Below you'll find mean nearest-neighbour distance and work function for 6 films with (100) faces that contain tellurium. These are calculated values. I used Quantum ESPRESSO with PBE.

```
crystal         crystal structure                     film  mean nearest-neighbour distance (Å)  work function (eV)
IrTe2(100)                      –  10 Å, Te at the surface                                 2.62                4.72
Pt3Te2Se4(100)               C2/m                   13.4 Å                                 2.54                5.26
ZrTe(100)                    Pnma                    7.4 Å                                 2.86                4.46
Ir3Te4Se2(100)                  –  10 Å, Se at the surface                                 2.58                5.11
Ir3Te4S2(100)                   –   10 Å, S at the surface                                 2.52                5.26
TaNbTe8(100)                 P422                    6.6 Å                                 2.89                4.71
```

Mean nearest-neighbour distance and work function tend to go opposite ways. Where the mean nearest-neighbour distance is larger, the work function is usually smaller. ZrTe(100) and TaNbTe8(100) are a counterexample. With 2.89 Å against 2.86 Å, TaNbTe8(100) has the larger mean nearest-neighbour distance. But its work function is larger: 4.71 eV, against 4.46 eV for ZrTe(100).